## Results for point defects in crystals that contain gallium: defect formation energy, outward shift of the neighbours and maximum shift of a host atom

We calculated the defect formation energy, outward shift of the neighbours and maximum shift of a host atom of 10 point defects in crystals that contain gallium with SevenNet-0. The runs were done in SevenNet. The table below collects the results.

```
crystal     crystal structure                                                       defect  defect formation energy (eV)  mean outward shift of neighbours (Å)  max. shift of a host atom (Å)
Ga8Se5S3                    –            Ga vacancy (site 1 of 8), sheet, cell of 31 atoms                           2.0                                 −0.31                           1.32
GaAlAs2                  P3m1                   Al vacancy (site 3 of 3), cell of 35 atoms                           2.6                                 −0.25                           0.30
Al2GaInN4                  Cm            Ga-on-In antisite (site 1 of 2), cell of 32 atoms                          −1.4                                 −0.15                           0.16
GaInSb2                   R3m  Ga-on-Sb antisite (next to 1 Ga and 3 In), cell of 28 atoms                           0.7                                 −0.14                           0.16
GaB6As                     C2                   B vacancy (site 3 of 12), cell of 31 atoms                           2.2                                 −0.07                           0.30
ScGaIn2N4                P3m1                          In-on-Ga antisite, cell of 32 atoms                           0.6                                  0.13                           0.15
Li3Al2GaO6               C2/m                          Li-on-Al antisite, cell of 36 atoms                           6.1                                  0.14                           0.16
GaIn3O6                    R3                   In vacancy (site 1 of 3), cell of 39 atoms                           7.7                                  0.18                           0.20
Mg2Al3GaO8               R-3m                                 Al vacancy, cell of 27 atoms                          11.7                                  0.25                           0.28
AlGaPt10P2               Pmmm            Al-on-Pt antisite (site 4 of 4), cell of 28 atoms                          −1.5                                  0.29                           0.36
```

At 1.32 Å, the Ga vacancy in Ga8Se5S3 shows the largest maximum shift of a host atom of the set. The In-on-Ga antisite in ScGaIn2N4 shows the smallest, with 0.15 Å. The table gives no clear link between the maximum shift of a host atom and the outward shift of the neighbours. The defects are neutral. Their energies refer to atoms exchanged with the pure elements.